Here are 11 crystals that contain copper, each with its degree of spin polarisation near the Fermi level and formation energy as calculated using PBEsol in Quantum ESPRESSO 7.5.

| crystal | degree of spin polarisation (%) | formation energy (eV/atom) |
|---|---|---|
| CoCu2Sn (Heusler) | 49.6 | 0.1880 |
| Co6NiCu (Pm) | 73.1 | 0.0611 |
| CoCu6Pt (P-6m2) | 60.0 | 0.0596 |
| BaYMnCuO5 (P4mm) | 68.8 | -2.3092 |
| Cs2CoCuF6 (Fm-3m) | 52.3 | -2.0776 |
| Mn2CdCuSb2 (R3m) | 22.1 | 0.3192 |
| Co7Cu (C2/m) | 72.4 | 0.0675 |
| TiNbCu3 (I4mm) | 1.3 | 0.0017 |
| Co2NiCu2 (R3m) | 54.8 | 0.0314 |
| CoCu2Ag2 (R3m) | 53.8 | 0.2402 |
| Co2CuAg3 (P2/m) | 67.0 | 0.3761 |

Of all the crystals here, Co6NiCu has the highest degree of spin polarisation near the Fermi level, at 73.1 %, and TiNbCu3 the lowest degree of spin polarisation near the Fermi level, at 1.3 %. Plotting the formation energy against the degree of spin polarisation near the Fermi level for these crystals would give a scatter with no clear trend. The 8 crystals that contain cobalt have a mean degree of spin polarisation near the Fermi level of 60.4 %, against 30.7 % for the rest.